PBE calculations in VASP gave the band gap and Young's modulus listed here for 14 crystals that contain nitrogen.

| crystal | structure | band gap (eV) | Young's modulus (GPa) |
|---|---|---|---|
| TiWN | P3m1 | 0.0 | 340.59 |
| HfNbN2 | P4/mmm | 0.0 | 373.85 |
| ZrTa2N3 | P-62m | 0.0 | 409.76 |
| HfCrN2 | P4/mmm | 0.0 | 390.20 |
| TiWN | P31m | 0.0 | 385.01 |
| HfMoN2 | P-3m1 | 0.0 | 470.31 |
| Y2ScAlN4 | R-3m | 0.3 | 259.00 |
| YIn2N3 | P-3m1 | 0.7 | 214.43 |
| Sc2InN3 | Immm | 1.1 | 291.01 |
| Sc3AlIn2N6 | C2/m | 1.6 | 275.48 |
| Al2InN3 | Cmc2_1 | 2.2 | 240.94 |
| TiSiN2O | Cc | 2.4 | 120.64 |
| HfNF | P-1 | 2.9 | 116.03 |
| ZrSiN2O | P2_1 | 3.1 | 101.88 |

Band gap and Young's modulus mostly run opposite: a larger band gap usually comes with a lower Young's modulus. One exception is Sc2InN3 compared with Y2ScAlN4: a larger band gap (1.1 eV against 0.3 eV), but a higher Young's modulus (291.01 GPa against 259.00 GPa). Sc3AlIn2N6 also deviates. Its band gap of 1.6 eV is larger than the 0.7 eV of YIn2N3, but its Young's modulus of 275.48 GPa is higher than the 214.43 GPa of YIn2N3. These calculations say nothing about whether each crystal can be made, and some of them have only been proposed on paper.